# Density of states near the Fermi level, distance to the site's neighbours and change in volume per atom of point defects in crystals that contain hafnium

The data set covers 9 point defects in crystals that contain hafnium. For each of them it gives the density of states near the Fermi level, distance to the site's neighbours and change in volume per atom, calculated with PBE using Quantum ESPRESSO.

```
crystal    crystal structure                                             defect  DOS within 0.4 eV of the Fermi level (states/eV per atom)  mean distance to neighbours (Å)  change in volume (%)
HfNbN2                 P-6m2                                              25% W                                                      0.355                            2.182                 -0.77
HfTiCN                P4/mmm  12.5% Zr, +0.5% biaxial strain in the (001) plane                                                      0.287                            2.253                  0.12
Hf3Ti3O                   Cm                                           16.7% Zr                                                      0.881                            2.286                  0.41
Hf3TiN4               I4/mmm                          O-doped, cell of 32 atoms                                                      0.376                            2.351                  0.28
Hf2Al3Pd                R-3m                         Co-doped, cell of 24 atoms                                                      0.794                            2.540                 -1.37
Hf2S                P6_3/mmc   25% Zr, −0.8% biaxial strain in the (0001) plane                                                      0.466                            2.641                  0.52
Hf4Ti4Si5               Cmmm                         As-doped, cell of 26 atoms                                                      0.832                            2.700                  0.25
ZrHfW4                 F-43m                         Mo-doped, cell of 24 atoms                                                      0.505                            3.180                 -1.02
ZrHf                    R-3m                                           12.5% Sc                                                      1.502                            3.196                  0.10
```

Sorting by distance to the site's neighbours brings out a trend: the density of states near the Fermi level is mostly higher where the distance to the site's neighbours is larger, even if not in every case. For Hf2S with 25% Zr and Hf3Ti3O with 16.7% Zr the tendency is reversed: distance to the site's neighbours 2.641 Å against 2.286 Å, density of states near the Fermi level 0.466 states/eV per atom against 0.881 states/eV per atom, so Hf2S with 25% Zr has the larger distance to the site's neighbours but the lower density of states near the Fermi level. With distance to the site's neighbours values of 3.180 Å and 3.196 Å, Mo-doped ZrHfW4 and ZrHf with 12.5% Sc are almost alike in this respect. Their density of states near the Fermi level, however, differs clearly, at 0.505 states/eV per atom and 1.502 states/eV per atom.